For 13 crystals with the Heusler structure, the lattice parameter a, Fermi velocity and density below were calculated with LDA using ABINIT.

| crystal | a (Å) | mean Fermi velocity (×10⁵ m/s) | density (g/cm³) |
|---|---|---|---|
| VCdFe2 | 5.8199 | 1.8 | 9.267 |
| MgInNi2 | 6.0197 | 6.0 | 7.811 |
| ZrAlPd2 | 6.3316 | 4.0 | 8.663 |
| HfNi2Sn | 6.1189 | 4.1 | 12.020 |
| LiCu2Si | 5.6064 | 10.9 | 6.111 |
| VInFe2 | 5.8265 | 1.6 | 9.317 |
| HfGaNi2 | 5.9125 | 3.7 | 11.749 |
| LiAl2Pt | 5.9807 | 10.0 | 7.948 |
| LiGa2Ir | 5.9560 | 8.3 | 10.645 |
| VGaFe2 | 5.5870 | 2.4 | 8.849 |
| Al2NiAg | 5.9698 | 11.1 | 6.885 |
| TiNbMo2 | 6.2748 | 5.3 | 8.944 |
| Al2NiRh | 5.8015 | 5.1 | 7.333 |

No clear link between Fermi velocity and lattice parameter a appears here. Of the crystals, 3 contain iron. Their mean lattice parameter a is 5.7445 Å, against 5.9972 Å for the rest.

Densities from LDA are usually slightly too high, since its volumes are usually slightly smaller than measured.